The volume per atom, transverse speed of sound and minimum optical phonon frequency of crystals that contain zirconium

Below are the volume per atom, transverse speed of sound and minimum optical phonon frequency of 9 crystals that contain zirconium. All values come from calculations with MACE-MPA-0 in MACE 0.3.16.

```
crystal,volume per atom (Å³),transverse speed of sound (km/s),min. optical phonon at Γ (cm⁻¹)
Zr2TiNbSi4 (Pm),16.4,4.24,126
Zr2Ti2CN3 (R-3m),11.1,4.94,118
ZrNbNO3 (P2_1),11.8,3.78,116
ZrHfTiN3 (Imm2),11.3,3.83,111
ZrNbO4 (Pmc2_1),11.7,3.17,78
ZrPd3Si2Ge2 (Pm),16.7,1.94,72
ZrHf4N5 (R-3m),11.8,3.23,70
YZr3 (Cu3Au type),25.1,2.31,66
ZrNbCrN3 (Imm2),10.7,3.15,56
```

The transverse speed of sound mostly follows the minimum optical phonon frequency: crystals with a higher minimum optical phonon frequency generally show a higher transverse speed of sound. Compare ZrPd3Si2Ge2 with ZrNbCrN3: the minimum optical phonon frequency is higher for ZrPd3Si2Ge2 (72 cm⁻¹) than for ZrNbCrN3 (56 cm⁻¹), while the transverse speed of sound of ZrPd3Si2Ge2 (1.94 km/s) is lower than that of ZrNbCrN3 (3.15 km/s). This is an exception to the tendency. With 126 cm⁻¹, the minimum optical phonon frequency of Zr2TiNbSi4 is the highest in the table. The minimum optical phonon frequency of ZrNbCrN3, 56 cm⁻¹, is the lowest. If we take only the 3 crystals that contain titanium, the mean minimum optical phonon frequency is 118 cm⁻¹. The crystals outside this group give a mean of 76 cm⁻¹.